**Effective hole mass and minimum direct gap of crystals of three elements**

Below are effective hole mass and minimum direct gap of 13 crystals of three elements. All values come from MGGAC calculations in VASP 6.6.1. Before the calculations, each structure was relaxed with HSE06.

| crystal | structure | hole mass (mₑ) | minimum direct gap (eV) |
|---|---|---|---|
| Nb2MoO8 | Cmm2 | 2.3 | 2.25 |
| YTaO4 | P2/c | 2.0 | 5.18 |
| LaAlO3 | R-3c | 1.6 | 4.75 |
| Ca2ZrO4 | I4/mmm | 1.4 | 4.18 |
| Ca2HfO4 | I4/mmm | 1.4 | 4.64 |
| Ca2PbO4 | I4/mmm | 1.4 | 2.96 |
| Ca2SnO4 | I4/mmm | 1.3 | 4.63 |
| Si5SnN8 | Pm | 1.2 | 4.20 |
| SrCaO2 | P-3m1 | 0.9 | 3.99 |
| SrPbO2 | P-3m1 | 0.7 | 1.00 |
| Ge2Bi2S5 | Cm | 0.5 | 1.12 |
| Ge2Bi2Se5 | Cm | 0.4 | 0.89 |
| ScInS2 | P6_3/mmc | 0.3 | 1.85 |

Where the effective hole mass is larger, the minimum direct gap is mostly larger as well. One exception is Nb2MoO8 compared with Ca2SnO4: its effective hole mass is larger (2.3 mₑ against 1.3 mₑ), but its minimum direct gap is smaller (2.25 eV against 4.63 eV). The effective hole mass is larger for Ca2PbO4 (1.4 mₑ) than for Si5SnN8 (1.2 mₑ), but the minimum direct gap is smaller for Ca2PbO4 (2.96 eV) than for Si5SnN8 (4.20 eV), so this pair is another exception. The minimum direct gap ranges from 0.89 eV for Ge2Bi2Se5 to 5.18 eV for YTaO4.